This table collects 12 point defects in crystals that contain sodium. Their maximum atomic spin moment and gap between filled and empty levels were calculated with SIESTA 5.4.2 at the PBEsol level. Before these calculations, the crystal structures had been relaxed with r2SCAN.

| crystal | crystal structure | defect | max. spin moment of an atom (μB) | gap between filled and empty levels (eV) |
|---|---|---|---|---|
| BaNaZrNbO6 | F-43m | O interstitial, cell of 31 atoms | 1.344 | 0.63 |
| NaPSe2 | C2/m | P-on-Se antisite (4-fold site), cell of 32 atoms | 0.292 | 0.22 |
| NaSnN | P6_3mc | In-doped, cell of 24 atoms | 0.341 | 0.19 |
| Na2PtC2 | P-3m1 | C vacancy, cell of 29 atoms | 1.026 | 0.11 |
| Na14Mn2O9 | P-3 | Na vacancy (site 3 of 3), cell of 24 atoms | 4.168 | 0.00 |
| K3NaCr2O8 | P-3m1 | Sr-doped, cell of 28 atoms | 0.538 | 0.00 |
| Na2SO4 | Fddd | Na vacancy, cell of 41 atoms | 0.086 | 0.00 |
| Na2TaO3 | C2/m | Pb-doped, cell of 36 atoms | 0.142 | 0.00 |
| NaCrSe2 | R-3m | 14.3% Mg | 2.985 | 0.00 |
| Na2MoO4 | spinel | Na vacancy, cell of 27 atoms | 0.111 | 0.00 |
| Na3CaYSe4 | P-43m | Ti-doped, cell of 36 atoms | 0.952 | 0.00 |
| NaLaZr2O6 | Imm2 | Na-on-La antisite, cell of 40 atoms | 0.327 | 0.00 |

The largest maximum atomic spin moment in this set belongs to the Na vacancy in Na14Mn2O9 (4.168 μB). The smallest belongs to the Na vacancy in Na2SO4 (0.086 μB). For these crystals, gap between filled and empty levels and maximum atomic spin moment vary largely independently of each other.